For 11 crystals that contain germanium, the minimum direct gaps were calculated with LDA using PySCF 2.15.1, and the results are collected in the following table. The crystal structures had been relaxed beforehand with rev-vdW-DF2. The mean atomic mass follows from the chemical formula alone and is not a result of the calculations.

\begin{tabular}{lrrr}
\hline
crystal & structure & mean atomic mass (u) & minimum direct gap (eV) \\
\hline
GeH4 & P2\_12\_12\_1 & 15.3 & 6.340 \\
GeS & Cmcm & 52.3 & 0.796 \\
GeS & R3m & 52.3 & 0.454 \\
GaGe2SbS5 & P3m1 & 55.2 & 0.486 \\
Ge2SeS & P2\_1/m & 64.1 & 0.974 \\
Ge4TeSeS2 & Cm & 70.2 & 0.848 \\
Ge2TeS & R3m & 76.2 & 0.576 \\
Ge2TeSe & P2\_1/m & 88.0 & 0.324 \\
GeTe & Pnma & 100.1 & 0.442 \\
GeBi2Sb2Te7 & P3m1 & 135.6 & 0.224 \\
GeBi4Te7 & P-3m1 & 150.1 & 0.363 \\
\hline
\end{tabular}

With 6.340 eV, GeH4 shows the largest minimum direct gap of the set, whereas GeBi2Sb2Te7, at 0.224 eV, shows the smallest minimum direct gap. In most cases, a crystal with a larger minimum direct gap has a lower mean atomic mass. Ge4TeSeS2 and GeS (R3m) run against this tendency: the minimum direct gap of Ge4TeSeS2 is larger (0.848 eV against 0.454 eV), yet its mean atomic mass is higher (70.2 u against 52.3 u). Likewise, Ge2SeS has a larger minimum direct gap than GeS (Cmcm) (0.974 eV versus 0.796 eV), while its mean atomic mass is higher, with 64.1 u for Ge2SeS against 52.3 u for GeS (Cmcm).